For 14 crystals of three elements, we calculated the density and volume per atom with PET-OMat-S in UPET, and the results are collected below. The mean atomic mass is not a calculated result. It follows directly from the chemical formula.

| crystal | density (g/cm³) | volume per atom (Å³) | mean atomic mass (u) |
|---|---|---|---|
| Hf4TiC5 (Immm) | 11.28 | 12.098 | 82.2 |
| IrSbTe (Pca2_1) | 10.80 | 22.639 | 147.2 |
| Mn3Fe2Co3 (Pmmm) | 8.62 | 10.918 | 56.7 |
| PdTeSe (P3m1) | 7.60 | 22.789 | 104.3 |
| ZrSnTe (P4/nmm) | 7.56 | 24.708 | 112.5 |
| Ti2SiPb (Pmn2_1) | 7.27 | 18.899 | 82.8 |
| SnPbTe2 (P4/nmm) | 7.05 | 34.218 | 145.3 |
| GdScTe2 (R-3m) | 6.76 | 28.073 | 114.4 |
| Ni3RuSi4 (Pm) | 6.45 | 12.543 | 48.7 |
| Ge2SnSe3 (C2/m) | 5.66 | 24.471 | 83.5 |
| Sn2CN4 (Pm) | 5.55 | 13.052 | 43.6 |
| WMoO6 (P4mm) | 5.45 | 14.300 | 47.0 |
| CoSb2O4 (P4_2/mbc) | 5.44 | 15.980 | 52.3 |
| Mg4ReN4 (P-43m) | 4.91 | 12.757 | 37.7 |

In this set, Mn3Fe2Co3 has the smallest volume per atom, at 10.918 Å³, and SnPbTe2 the largest volume per atom, at 34.218 Å³. The mean atomic mass and the volume per atom go roughly together in this table, in that a higher mean atomic mass usually comes with a larger volume per atom. Comparing Hf4TiC5 and WMoO6 shows an exception. The mean atomic mass is higher for Hf4TiC5 (82.2 u) than for WMoO6 (47.0 u). The volume per atom, however, is smaller for Hf4TiC5 (12.098 Å³) than for WMoO6 (14.300 Å³). The 5 crystals that contain tellurium have a mean volume per atom of 26.485 Å³, compared with 15.002 Å³ for the rest.